VASP was used with rSCAN to calculate the densities of states near the Fermi level of the 17 crystals that contain nickel tabulated below. The calculations use structures previously relaxed with a different method, PBEsol. The mean atomic mass is not a calculated result. It follows directly from the chemical formula.

```
crystal            mean atomic mass (u)  DOS within 0.2 eV of the Fermi level (states/eV per atom)
TiNiSi2 (P4/mmm)                     41                                                       0.45
In2NiCu2Au (P3m1)                   102                                                       0.28
Fe2CoNi2 (I4mm)                      58                                                       0.69
CoNiSiGe (Pm)                        55                                                       0.34
Y2Ni2S3O3 (P-4m2)                    44                                                       0.28
Ni3Cu3Sn2 (Pm)                       76                                                       0.45
GaNi6Si2 (P-62m)                     53                                                       0.53
TiNiSiGe (Pm)                        52                                                       0.55
NiAg5Sn2 (Pm)                       104                                                       0.36
ZrNi2Si2 (I4/mmm)                    53                                                       0.54
CoNi2Ge6 (Immm)                      68                                                       0.32
Al3NiAg3 (Cm)                        66                                                       0.23
VCo3Ni2SiGe2 (Pm)                    58                                                       0.83
CoNiSi (P3m1)                        49                                                       0.70
SrCaNi4As4 (C2/m)                    66                                                       0.48
Co3Ni3Pt2 (P4mm)                     93                                                       0.93
VNi2Pt3SiGe2 (Pm)                   103                                                       0.56
```

Across these entries, mean atomic mass does not follow density of states near the Fermi level in any obvious way. The values of density of states near the Fermi level span from 0.23 states/eV per atom (Al3NiAg3) up to 0.93 states/eV per atom (Co3Ni3Pt2). Although their density of states near the Fermi level is almost identical, 0.55 states/eV per atom for TiNiSiGe and 0.56 states/eV per atom for VNi2Pt3SiGe2, the two differ markedly in mean atomic mass: 52 u against 103 u. Of the crystals in the table, 6 contain cobalt. Their mean density of states near the Fermi level is 0.64 states/eV per atom, whereas the others average 0.43 states/eV per atom.